Computed volume per atom, density of states near the Fermi level and Fermi velocity for crystals that contain cadmium

For 9 crystals that contain cadmium, volume per atom, density of states near the Fermi level and Fermi velocity were calculated with PBEsol, using SIESTA. The results are tabulated below.

<table>
<tr><th>crystal</th><th>structure</th><th>volume per atom (Å³)</th><th>DOS within 0.2 eV of the Fermi level (states/eV per atom)</th><th>mean Fermi velocity (×10⁵ m/s)</th></tr>
<tr><td>CdSiN2</td><td>R-3m</td><td>15.093</td><td>0.209</td><td>2.51</td></tr>
<tr><td>CdGeN2</td><td>R-3m</td><td>16.095</td><td>0.177</td><td>2.70</td></tr>
<tr><td>LiCd</td><td>Fd-3m</td><td>17.680</td><td>0.320</td><td>10.51</td></tr>
<tr><td>CdAg</td><td>Fd-3m</td><td>18.317</td><td>0.249</td><td>14.94</td></tr>
<tr><td>ScAlCdAg</td><td>F-43m</td><td>18.382</td><td>0.376</td><td>6.45</td></tr>
<tr><td>Cd2SeS</td><td>R-3m</td><td>21.088</td><td>0.213</td><td>3.08</td></tr>
<tr><td>HgCdSe2</td><td>P4/mmm</td><td>22.250</td><td>0.310</td><td>5.54</td></tr>
<tr><td>CaCd</td><td>CsCl type</td><td>26.439</td><td>0.619</td><td>7.24</td></tr>
<tr><td>Cd2BiCl</td><td>R3m</td><td>33.796</td><td>0.200</td><td>4.02</td></tr>
</table>

As a rule, the density of states near the Fermi level is higher in crystals whose Fermi velocity is higher. Compare CdAg and ScAlCdAg: Fermi velocity is 14.94 ×10⁵ m/s and 6.45 ×10⁵ m/s, density of states near the Fermi level is 0.249 states/eV per atom and 0.376 states/eV per atom. So CdAg has the higher Fermi velocity but the lower density of states near the Fermi level. Density of states near the Fermi level ranges from 0.177 states/eV per atom for CdGeN2 to 0.619 states/eV per atom for CaCd.